We report the lattice parameter a, shear modulus and longitudinal speed of sound of 11 crystals of space group Pm-3m that contain selenium, calculated at the PBE level with Quantum ESPRESSO.

```json
[
  {"crystal": "Sr4SeO3", "a (Å)": 5.5794, "shear modulus (GPa)": 43, "longitudinal speed of sound (km/s)": 5.103},
  {"crystal": "Sr4SeS3", "a (Å)": 6.1186, "shear modulus (GPa)": 31, "longitudinal speed of sound (km/s)": 4.799},
  {"crystal": "Li8SeO3", "a (Å)": 5.0304, "shear modulus (GPa)": 29, "longitudinal speed of sound (km/s)": 6.365},
  {"crystal": "Sn4Se3S", "a (Å)": 6.0054, "shear modulus (GPa)": 29, "longitudinal speed of sound (km/s)": 3.973},
  {"crystal": "Pb4SeS3", "a (Å)": 6.0647, "shear modulus (GPa)": 29, "longitudinal speed of sound (km/s)": 3.455},
  {"crystal": "Sr4Se3S", "a (Å)": 6.2379, "shear modulus (GPa)": 28, "longitudinal speed of sound (km/s)": 4.362},
  {"crystal": "Pb4Se3S", "a (Å)": 6.1676, "shear modulus (GPa)": 27, "longitudinal speed of sound (km/s)": 3.289},
  {"crystal": "Pb4TeSe3", "a (Å)": 6.3136, "shear modulus (GPa)": 26, "longitudinal speed of sound (km/s)": 3.156},
  {"crystal": "Pb4Te3Se", "a (Å)": 6.4851, "shear modulus (GPa)": 24, "longitudinal speed of sound (km/s)": 3.046},
  {"crystal": "Rb8SeS3", "a (Å)": 7.9024, "shear modulus (GPa)": 7, "longitudinal speed of sound (km/s)": 2.933},
  {"crystal": "Rb8Se3S", "a (Å)": 8.0444, "shear modulus (GPa)": 7, "longitudinal speed of sound (km/s)": 2.770}
]
```

The highest longitudinal speed of sound in the table belongs to Li8SeO3 (6.365 km/s), the lowest to Rb8Se3S (2.770 km/s). In general, longitudinal speed of sound and shear modulus rise together in this set. This does not hold for Li8SeO3 and Sr4SeS3: Li8SeO3 has the higher longitudinal speed of sound (6.365 km/s against 4.799 km/s), but its shear modulus is lower (29 GPa against 31 GPa). The trend is also broken by Sr4Se3S, whose longitudinal speed of sound (4.362 km/s) is higher than that of Pb4SeS3 (3.455 km/s) but whose shear modulus (28 GPa) is lower than the 29 GPa found for Pb4SeS3.